### Calculated surface energy and mean nearest-neighbour distance of films with (110) faces

For each of 14 films with (110) faces, the table records the surface energy and mean nearest-neighbour distance as calculated with PET-OMat-S in UPET.

```
crystal,crystal structure,film,surface energy (J/m²),mean nearest-neighbour distance (Å)
TiCo2Sn(110),Heusler,4.2 Å,1.5,2.371
GeSe2(110),I-42d,10.7 Å,0.4,2.333
LiPb(110),CsCl type,5.0 Å,0.4,3.036
TiCrN2(110),P4/mmm,6.2 Å,0.9,2.055
CsKTe3(110),Cmc2_1,13.9 Å,0.1,3.164
MnCo2Pd(110),P4mm,3.9 Å,1.9,2.414
V2MnFe(110),P4/mmm,8.0 Å,2.7,2.401
Li3Sb(110),Fm-3m,4.6 Å,0.5,2.658
NbAs(110),I4_1md,6.1 Å,1.8,2.591
GaP(110),zinc blende,15.4 Å,0.7,2.368
CoNiPd2(110),Pmmm,4.3 Å,1.5,2.480
LuInCu2(110),Heusler,9.1 Å,1.2,2.788
TiAlNiRu(110),P4mm,6.5 Å,1.9,2.512
Al2CoIr(110),Heusler,8.3 Å,1.9,2.508
```

The mean nearest-neighbour distance ranges from 2.055 Å for TiCrN2(110) to 3.164 Å for CsKTe3(110). Within this set, knowing the surface energy of a crystal says little about its mean nearest-neighbour distance.